Calculated gap between filled and empty levels and maximum atomic spin moment for point defects in crystals that contain nitrogen

Calculated values of gap between filled and empty levels and maximum atomic spin moment follow for 7 point defects in crystals that contain nitrogen. Method: LDA. Program: GPAW 26.7.0. The crystal structures were relaxed beforehand with r2SCAN.

| crystal | crystal structure | defect | gap between filled and empty levels (eV) | max. spin moment of an atom (μB) |
|---|---|---|---|---|
| AlGa5N6 | R3 | 10% Fe | 0.62 | 3.61 |
| AlGa2N3 | Imm2 | Al vacancy, cell of 29 atoms | 0.33 | 0.23 |
| BaSi6N8O | Imm2 | V-doped, cell of 32 atoms | 0.30 | 0.87 |
| Ga3AsN2 | Cmc2_1 | Ga vacancy (3-fold site), cell of 35 atoms | 0.06 | 0.14 |
| Ge2SiN4 | I-42d | In-doped, cell of 28 atoms | 0.00 | 0.06 |
| Si3Ge3N8 | C2 | Al-doped, cell of 28 atoms | 0.00 | 0.05 |
| SiGe2Sn3N8 | Pm | 16.7% V | 0.00 | 0.77 |

The 3 crystals that contain germanium have a mean gap between filled and empty levels of 0.00 eV. The others average 0.33 eV. In most cases, a larger gap between filled and empty levels goes with a larger maximum atomic spin moment. An exception: the Ga vacancy in Ga3AsN2 has a larger gap between filled and empty levels than SiGe2Sn3N8 with 16.7% V (0.06 eV, 0.00 eV), but a smaller maximum atomic spin moment (0.14 μB, 0.77 μB).